Listed below are band gap and mean nearest-neighbour distance of 16 crystals that contain rubidium. Every value was calculated with r2SCAN using VASP.

<table>
<tr><th>crystal</th><th>band gap (eV)</th><th>mean nearest-neighbour distance (Å)</th></tr>
<tr><td>RbPb2PBr2 (P-6m2)</td><td>0.56</td><td>3.1648</td></tr>
<tr><td>Rb2NaCoF6 (Fm-3m)</td><td>0.00</td><td>2.1660</td></tr>
<tr><td>Cs3RbLi2In2Br12 (R3m)</td><td>2.75</td><td>2.9251</td></tr>
<tr><td>RbBiO3 (cubic perovskite)</td><td>0.00</td><td>2.3103</td></tr>
<tr><td>RbHgCl3 (cubic perovskite)</td><td>0.00</td><td>2.8665</td></tr>
<tr><td>Rb2GaTlCl6 (P4/mmm)</td><td>0.00</td><td>2.7873</td></tr>
<tr><td>Rb2Au2I5Cl (Cm)</td><td>0.72</td><td>2.7688</td></tr>
<tr><td>RbAuCl3 (C2/m)</td><td>0.88</td><td>2.5171</td></tr>
<tr><td>Rb3Sr (Cu3Au type)</td><td>0.00</td><td>4.8881</td></tr>
<tr><td>RbNaF2 (P4/mmm)</td><td>5.53</td><td>2.6407</td></tr>
<tr><td>Rb3BiCl6 (Fm-3m)</td><td>4.45</td><td>3.0071</td></tr>
<tr><td>Rb2TiCu2S4 (P4_2/mcm)</td><td>1.86</td><td>2.5577</td></tr>
<tr><td>RbMgCl3 (P6_3/mmc)</td><td>5.90</td><td>2.6965</td></tr>
<tr><td>RbKPd3Te4 (Fdd2)</td><td>0.57</td><td>2.8942</td></tr>
<tr><td>CsRbAu2 (P4/mmm)</td><td>0.65</td><td>3.6353</td></tr>
<tr><td>RbAsTe2 (P4/mbm)</td><td>0.00</td><td>3.0137</td></tr>
</table>

With a mean nearest-neighbour distance of 3.0071 Å and 3.0137 Å, Rb3BiCl6 and RbAsTe2 are close, but their band gap differs clearly, 4.45 eV against 0.00 eV. Comparing the mean nearest-neighbour distance with the band gap row by row gives no clear pattern.